## Crystals of three elements: band gaps

For 10 crystals of three elements I ran SCAN calculations in GPAW. The table gives the resulting band gaps. Structural relaxation was done separately, with LDA. I took the mean atomic mass from the formula, not from the calculations.

```json
[
  {"crystal": "Cd3Te2Se", "structure": "P3m1", "band gap (eV)": 0.68, "mean atomic mass (u)": 111.90},
  {"crystal": "PtIrGe2", "structure": "Pmn2_1", "band gap (eV)": 0.00, "mean atomic mass (u)": 133.14},
  {"crystal": "Mo6SiGe", "structure": "Pm-3", "band gap (eV)": 0.00, "mean atomic mass (u)": 84.55},
  {"crystal": "GaAlP2", "structure": "P3m1", "band gap (eV)": 1.83, "mean atomic mass (u)": 39.66},
  {"crystal": "NiSi3P4", "structure": "I-42m", "band gap (eV)": 0.46, "mean atomic mass (u)": 33.36},
  {"crystal": "Al5GaN6", "structure": "R3", "band gap (eV)": 4.57, "mean atomic mass (u)": 24.06},
  {"crystal": "Ga4AsP3", "structure": "Amm2", "band gap (eV)": 1.57, "mean atomic mass (u)": 55.84},
  {"crystal": "YScO3", "structure": "R3c", "band gap (eV)": 5.25, "mean atomic mass (u)": 36.37},
  {"crystal": "ZrNbC", "structure": "P2/m", "band gap (eV)": 0.00, "mean atomic mass (u)": 65.38},
  {"crystal": "TiTaSi4", "structure": "F222", "band gap (eV)": 0.00, "mean atomic mass (u)": 56.86}
]
```

Where the mean atomic mass is higher, the band gap is mostly smaller. One exception: Cd3Te2Se has a higher mean atomic mass than TiTaSi4, 111.90 u against 56.86 u, but its band gap is larger, 0.68 eV against 0.00 eV. Averaged over the 3 crystals that contain silicon, the band gap is 0.15 eV. For the others it is 1.99 eV.